# Calculated degree of spin polarisation near the Fermi level, net spin moment per atom and density of states near the Fermi level of crystals of four elements

The table below lists 15 crystals of four elements with their degree of spin polarisation near the Fermi level, net spin moment per atom and density of states near the Fermi level. All values were calculated with AM05 in SIESTA 5.4.2. The geometries come from an earlier relaxation with r2SCAN.

```
crystal              degree of spin polarisation (%)  net moment per atom (μB)  DOS within 0.2 eV of the Fermi level (states/eV per atom)
CoNi2Pt3Si3 (I-4m2)                             5.13                      0.03                                                      0.757
TaRuPb2O6 (P4/mmm)                             22.17                      0.07                                                      0.367
Sr2MnWO6 (Fm-3m)                               23.19                      0.47                                                      0.230
LaAl2FeO6 (P4/mmm)                             86.03                      0.50                                                      0.120
FeRuBi2O6 (R-3m)                               92.90                      0.60                                                      0.362
Sr2HfFeO6 (Fm-3m)                              99.99                      0.20                                                      0.371
Al2FeCo4W (R-3m)                               28.70                      0.86                                                      0.957
Nb2CrCN2 (P-3m1)                                5.60                      0.45                                                      0.318
CrAl2FeCo4 (R-3m)                              92.28                      1.00                                                      0.639
InNi3Au3Sn (Pmm2)                              24.45                      0.07                                                      0.863
LaTiAl2O6 (P4/mmm)                             99.61                      0.10                                                      0.280
CoNi2Ru3Si3 (I-4m2)                            16.79                      0.20                                                      1.168
InNi3Pd3Sn (Pmm2)                              45.79                      0.18                                                      1.187
AlRuBi2O6 (R-3m)                               80.70                      0.10                                                      0.339
Al2FeCo4Mo (R-3m)                               0.23                      0.92                                                      0.754
```

The largest net spin moment per atom in the table belongs to CrAl2FeCo4 (1.00 μB). The smallest net spin moment per atom belongs to CoNi2Pt3Si3 (0.03 μB). Sorting by degree of spin polarisation near the Fermi level does not bring any clear order into net spin moment per atom for this set.